### Crystals of space group P3m1: minimum direct gap, density and minimum optical phonon frequency from calculation

This table gathers minimum direct gap, density and minimum optical phonon frequency for 15 crystals of space group P3m1. All of them came from PBEsol calculations run in the unnamed plane-wave code.

| crystal | minimum direct gap (eV) | density (g/cm³) | min. optical phonon at Γ (cm⁻¹) |
|---|---|---|---|
| Si3CO8 | 5.1 | 2.047 | -205.9 |
| SiGe2SnO8 | 2.7 | 2.686 | -141.3 |
| ScAl2Ga3P6 | 1.6 | 3.245 | 20.2 |
| Mg2ZnCdS4 | 1.9 | 3.310 | 38.4 |
| ScAl2N3 | 2.9 | 3.349 | 79.0 |
| MgZrSeC | 1.1 | 3.991 | 97.7 |
| Al2InAs3 | 0.8 | 4.442 | 46.6 |
| ScAl2Ga3As6 | 0.9 | 4.455 | 17.2 |
| Al3Ga2InAs6 | 0.3 | 4.598 | 34.0 |
| Al2GaSb3 | 0.5 | 4.672 | 41.8 |
| ScAl2Ga3N6 | 2.6 | 4.708 | 68.3 |
| MgCd5Se6 | 0.7 | 5.275 | 21.4 |
| Cd5HgS6 | 0.6 | 5.325 | 21.9 |
| ZnCd2Te3 | 0.7 | 5.816 | 26.9 |
| Ga2InBN4 | 0.8 | 6.084 | 70.1 |

- Among these crystals, Si3CO8 had the largest minimum direct gap, at 5.1 eV, and Al3Ga2InAs6 the smallest, at 0.3 eV.
- Crystals with a larger minimum direct gap mostly had a lower density.
- Not every pair followed this tendency. Ga2InBN4 had the larger minimum direct gap (0.8 eV against 0.3 eV for Al3Ga2InAs6), yet its density was higher: 6.084 g/cm³ against 4.598 g/cm³.
- The expected order also failed to hold for ScAl2Ga3N6 and Al2InAs3. It was ScAl2Ga3N6 that had the larger minimum direct gap, 2.6 eV against 0.8 eV, but the density of ScAl2Ga3N6 was higher, 4.708 g/cm³ against 4.442 g/cm³ for Al2InAs3.
- Along the series ScAl2Ga3N6 2.6 eV, ScAl2Ga3P6 1.6 eV, ScAl2Ga3As6 0.9 eV, in which one element moved down a group of the periodic table, the minimum direct gap fell at every step.
- The 3 crystals that contain indium had a mean minimum direct gap of 0.6 eV, the rest one of 1.8 eV.

In the table of phonon frequencies, a negative value stood for an imaginary frequency, which meant that the structure was not stable in this form.